## Calculated band gaps for crystals that contain sodium

The table lists the band gaps of 6 crystals that contain sodium, calculated with LDA (VWN) in FLEUR MaX-R8.1. The geometries had been relaxed with a different method, LDA, prior to these calculations. The mean atomic mass followed from the formula and was not part of the calculated results.

| crystal | structure | band gap (eV) | mean atomic mass (u) |
|---|---|---|---|
| BaNaZrNbO6 | F-43m | 2.35 | 44 |
| Na2Hg2SeC | P-6m2 | 0.00 | 90 |
| BaNaZrBiO6 | F-43m | 1.58 | 56 |
| NaYAsBr | R3m | 1.90 | 67 |
| BaNaZrTaO6 | F-43m | 2.69 | 53 |
| Na2Hg2TeC | P-6m2 | 0.00 | 98 |

Of the entries, 3 contain oxygen. Their mean band gap was 2.21 eV, compared with 0.63 eV for the others. As a tendency, the mean atomic mass was lower for crystals with a larger band gap. One exception was NaYAsBr: its band gap was larger than that of BaNaZrBiO6 (1.90 eV against 1.58 eV), yet its mean atomic mass was higher (67 u against 56 u).